**Maximum atomic spin moment and density for a set of crystals that contain manganese**

Here we consider 18 crystals that contain manganese and report their maximum atomic spin moment and density, which were calculated at the PBE level with VASP.

```json
[
  {"crystal": "Mn2Co3Pt2", "structure": "I4/mmm", "max. spin moment of an atom (μB)": 1.73, "density (g/cm³)": 13.1},
  {"crystal": "Mn3IrO", "structure": "P-4m2", "max. spin moment of an atom (μB)": 3.57, "density (g/cm³)": 10.1},
  {"crystal": "MnFe2Ni2", "structure": "I4mm", "max. spin moment of an atom (μB)": 2.33, "density (g/cm³)": 8.7},
  {"crystal": "MnFeNi", "structure": "Cm", "max. spin moment of an atom (μB)": 1.92, "density (g/cm³)": 8.5},
  {"crystal": "MnFe4Co3", "structure": "Cmm2", "max. spin moment of an atom (μB)": 2.59, "density (g/cm³)": 8.3},
  {"crystal": "Mn3CoNiPd", "structure": "P4mm", "max. spin moment of an atom (μB)": 3.73, "density (g/cm³)": 8.2},
  {"crystal": "EuMnO2", "structure": "R-3m", "max. spin moment of an atom (μB)": 6.46, "density (g/cm³)": 7.3},
  {"crystal": "Mn2SiGe", "structure": "P2_1", "max. spin moment of an atom (μB)": 1.17, "density (g/cm³)": 7.1},
  {"crystal": "Mn3Zn2Al", "structure": "P4/mmm", "max. spin moment of an atom (μB)": 3.02, "density (g/cm³)": 6.6},
  {"crystal": "Mn2BiAsO6", "structure": "R3", "max. spin moment of an atom (μB)": 3.71, "density (g/cm³)": 6.2},
  {"crystal": "MnIn2FeO6", "structure": "P-6m2", "max. spin moment of an atom (μB)": 3.94, "density (g/cm³)": 6.0},
  {"crystal": "Mn2NiSnO6", "structure": "R3", "max. spin moment of an atom (μB)": 3.91, "density (g/cm³)": 5.9},
  {"crystal": "CaMn3Te4", "structure": "P-3m1", "max. spin moment of an atom (μB)": 4.04, "density (g/cm³)": 5.8},
  {"crystal": "Mn2HgTe3", "structure": "Imm2", "max. spin moment of an atom (μB)": 4.29, "density (g/cm³)": 5.7},
  {"crystal": "ScMn2SbO6", "structure": "R3", "max. spin moment of an atom (μB)": 4.45, "density (g/cm³)": 5.2},
  {"crystal": "LiMn2Se4", "structure": "spinel", "max. spin moment of an atom (μB)": 3.44, "density (g/cm³)": 4.9},
  {"crystal": "MnCd2SeS2", "structure": "P3m1", "max. spin moment of an atom (μB)": 4.34, "density (g/cm³)": 4.5},
  {"crystal": "MnZnF4", "structure": "Cmmm", "max. spin moment of an atom (μB)": 4.58, "density (g/cm³)": 4.2}
]
```

Among these crystals, Mn2Co3Pt2 has the highest density, at 13.1 g/cm³, while MnZnF4 has the lowest, at 4.2 g/cm³. In most cases, a crystal with a larger maximum atomic spin moment than another has a lower density. An example of an exception is provided by EuMnO2 and LiMn2Se4. The maximum atomic spin moment is larger for EuMnO2 (6.46 μB) than for LiMn2Se4 (3.44 μB), but the density is higher for EuMnO2, at 7.3 g/cm³ against 4.9 g/cm³. The 3 crystals that contain cobalt have a mean density of 9.9 g/cm³, compared with 6.4 g/cm³ for the rest.

As a rule, PBE slightly overestimates volumes, which makes the resulting densities slightly too low.